Here are the mean nearest-neighbour distance and density of 14 crystals that contain aluminium, as obtained from r2SCAN+D3(BJ) calculations with VASP.

| crystal | structure | mean nearest-neighbour distance (Å) | density (g/cm³) |
|---|---|---|---|
| AlB5P2N4 | Amm2 | 1.56 | 2.32 |
| AlB4P2N3 | Cm | 1.57 | 2.30 |
| Al4B4AsN7 | Pmm2 | 1.61 | 2.70 |
| AlInB6P4N4 | Pm | 1.71 | 3.02 |
| AlPSe4 | I222 | 2.25 | 3.71 |
| AlGa4InSe3S3 | Cm | 2.39 | 4.38 |
| Al8Se5S3 | P3m1 | 2.39 | 3.10 |
| AlSe | P6_3/mmc | 2.44 | 3.53 |
| AlInAs2 | Pmn2_1 | 2.48 | 4.82 |
| Al2TeSe2 | R-3m | 2.56 | 4.87 |
| AlGaIn2Te4 | P3m1 | 2.69 | 5.21 |
| AlIn | zinc blende | 2.70 | 3.88 |
| AlAu | CsCl type | 2.74 | 11.77 |
| AlBiSb2Te6 | R3m | 2.97 | 6.50 |

There is a tendency for the mean nearest-neighbour distance to be larger where the density is higher. The trend breaks for AlInAs2 and AlIn. Although AlInAs2 has the higher density of the two (4.82 g/cm³ and 3.88 g/cm³), its mean nearest-neighbour distance is smaller, at 2.48 Å against 2.70 Å. The extremes of the mean nearest-neighbour distance are AlBiSb2Te6 at 2.97 Å and AlB5P2N4 at 1.56 Å.